## Crystals of space group P4/mmm that contain platinum compared by bulk modulus, elastic constant C13 and lattice parameter a

This table covers 13 crystals of space group P4/mmm that contain platinum and gives bulk modulus, elastic constant C13 and lattice parameter a for each. The values come from SevenNet-0 calculations run in SevenNet 0.13.0.

```
crystal     bulk modulus (GPa)  C13 (GPa)   a (Å)
Ga2Pt8Te                163.21        140  3.9647
Al2Pt8Te                148.27        120  3.9482
MnFePt6                 217.41        196  3.9405
GaNiPt6                 226.68        209  3.9310
Mn2FePt9                225.49        204  3.9290
NiPt2W                  257.34        234  3.8921
Co6PdPt                 156.68        136  3.6471
MnCo6Pt                 166.02        139  3.6282
Ga2FePt                 112.72        108  3.0629
Mn5Ni4Pt                159.68        158  2.9104
PdPt                    184.51        163  2.7745
MnFe2NiPt2              298.91        225  2.5971
Cr5Ni4Pt                244.00        210  2.5439
```

Elastic constant C13 and bulk modulus go together, as a rule. A higher elastic constant C13 mostly comes with a higher bulk modulus. Mn5Ni4Pt and MnCo6Pt go against this. Mn5Ni4Pt has the higher elastic constant C13 (158 GPa against 139 GPa) but the lower bulk modulus (159.68 GPa against 166.02 GPa). Split the table. The 5 crystals that contain nickel average 237.32 GPa in bulk modulus, the remaining ones 171.79 GPa. The bulk modulus ranges from 112.72 GPa for Ga2FePt to 298.91 GPa for MnFe2NiPt2.